Calculated data: ionisation energy and band gap of 11 films with (001) faces. Method: r2SCAN. Program: VASP 6.6.1.

```
crystal       crystal structure             film  ionisation energy (eV)  band gap (eV)
Sr2PdO3(001)               Immm           19.1 Å                    2.92            0.5
YSc2N3(001)                Cmcm            9.3 Å                    3.42            0.6
Cu2S(001)              P4_32_12            7.8 Å                    4.69            1.2
BaGeO3(001)          P2_12_12_1            6.4 Å                    5.45            4.2
InAs(001)                  Pa-3            3.8 Å                    5.54            2.0
Si(001)                 diamond  4.1 Å, H-capped                    5.86            2.5
SnO2(001)                  Pbcn            5.2 Å                    7.61            1.4
NaMgF3(001)                Pnma            8.0 Å                    8.41            6.8
MgF2(001)                  Pa-3            7.4 Å                    8.57            6.5
NaIO4(001)               I4_1/a           11.4 Å                    8.69            2.8
Li2TiF6(001)           P4_2/mnm            9.1 Å                    8.86            5.2
```

The ionisation energy of Li2TiF6(001) is 8.86 eV, the highest here. The ionisation energy of Sr2PdO3(001) is 2.92 eV, the lowest here. There is a tendency here. Crystals with a larger band gap usually have a higher ionisation energy. BaGeO3(001) goes against this: its band gap is larger than that of SnO2(001) (4.2 eV against 1.4 eV), yet its ionisation energy is lower (5.45 eV against 7.61 eV).